The density, minimum direct gap and volume per atom of crystals that contain oxygen

What follows is a table of 9 crystals that contain oxygen together with their density, minimum direct gap and volume per atom. The values are not measured but calculated, using B3PW91 as implemented in VASP 6.6.1. The mean atomic mass in the table is not a result of the calculations but follows directly from the chemical formula.

```
crystal         structure  mean atomic mass (u)  density (g/cm³)  minimum direct gap (eV)  volume per atom (Å³)
ScAgO2               R-3m                 46.21              5.5                      4.5                13.978
HfSiO4           I4_1/amd                 45.10              7.0                      7.8                10.719
LaSO                 Cmce                 62.32              5.3                      3.6                19.497
BaSiO3   cubic perovskite                 42.68              6.5                      3.5                10.863
SrO           zinc blende                 51.81              3.9                      5.1                22.015
SrSiO3   cubic perovskite                 32.74              5.5                      5.6                 9.830
YAgO2                R-3m                 57.19              5.7                      4.8                16.579
SiPbO3   cubic perovskite                 56.66              9.2                      4.7                10.233
SrO             rock salt                 51.81              5.0                      5.2                17.276
```

The density and the volume per atom tend to run in opposite directions: where the density is higher, the volume per atom is mostly smaller. A departure from this tendency is seen for BaSiO3 and SrSiO3. Of the two, BaSiO3 has the higher density, 6.5 g/cm³ compared with 5.5 g/cm³, whereas its volume per atom, 10.863 Å³, is larger than the 9.830 Å³ of SrSiO3. The comparison between BaSiO3 and SrSiO3 shows that a larger volume per atom does not by itself mean a lower density. The atoms of BaSiO3 have a mean mass of 42.68 u, those of SrSiO3 only 32.74 u, and since density is mean atomic mass divided by volume per atom, this heavier mass makes BaSiO3 the denser of the two.